## Formation energy, extinction coefficient at 589 nm and lattice parameter b of crystals of space group Imm2

The table below lists the formation energy, extinction coefficient at 589 nm and lattice parameter b of 6 crystals of space group Imm2, all calculated with PBEsol in VASP 6.6.1.

<table>
<tr><th>crystal</th><th>formation energy (eV/atom)</th><th>extinction coefficient at 589 nm</th><th>b (Å)</th></tr>
<tr><td>AlGaTeS2</td><td>-0.7108</td><td>0.04</td><td>7.05</td></tr>
<tr><td>In4Cu4SeS7</td><td>-0.4945</td><td>0.85</td><td>7.86</td></tr>
<tr><td>In4Cu4Se5S3</td><td>-0.4404</td><td>0.95</td><td>8.06</td></tr>
<tr><td>In4Cu4Se7S</td><td>-0.4176</td><td>1.01</td><td>8.15</td></tr>
<tr><td>Au3Sn</td><td>-0.0466</td><td>4.59</td><td>9.11</td></tr>
<tr><td>Ag3Sn</td><td>-0.0101</td><td>4.60</td><td>9.34</td></tr>
</table>

The ranking by extinction coefficient at 589 nm matches the ranking by lattice parameter b exactly in this table. If we sort by extinction coefficient at 589 nm, Ag3Sn comes out on top with 4.60 and AlGaTeS2 ends up last with 0.04.